**Results for films that contain silicon: mean nearest-neighbour distance, surface energy and work function**

The table below lists the mean nearest-neighbour distance, surface energy and work function of 6 films that contain silicon. All values were calculated with PBEsol in GPAW.

| crystal | crystal structure | film | mean nearest-neighbour distance (Å) | surface energy (J/m²) | work function (eV) |
|---|---|---|---|---|---|
| SiC(11-20) | P3m1 | 9.3 Å | 1.74 | 2.72 | 4.8 |
| TiCoSi(010) | Pnma | 3.7 Å | 2.33 | 2.58 | 4.5 |
| ZrTiSi4(010) | Amm2 | 3.6 Å | 2.44 | 2.23 | 4.4 |
| WMoSi4(010) | Cmmm | 3.9 Å | 2.49 | 2.63 | 4.5 |
| TiSi(100) | Cmmm | 9.1 Å | 2.62 | 1.76 | 4.0 |
| YAgSi(10-10) | P-62m | 6.0 Å | 2.71 | 1.68 | 3.1 |

The mean nearest-neighbour distance is largest for YAgSi(10-10) (2.71 Å). It is smallest for SiC(11-20) (1.74 Å). As a rule, a larger work function goes with a smaller mean nearest-neighbour distance, though the rule need not hold for every pair. Compare WMoSi4(010) with ZrTiSi4(010). The work function is 4.5 eV for WMoSi4(010) and 4.4 eV for ZrTiSi4(010). The mean nearest-neighbour distance, however, is 2.49 Å for WMoSi4(010) and 2.44 Å for ZrTiSi4(010), so it is larger for WMoSi4(010).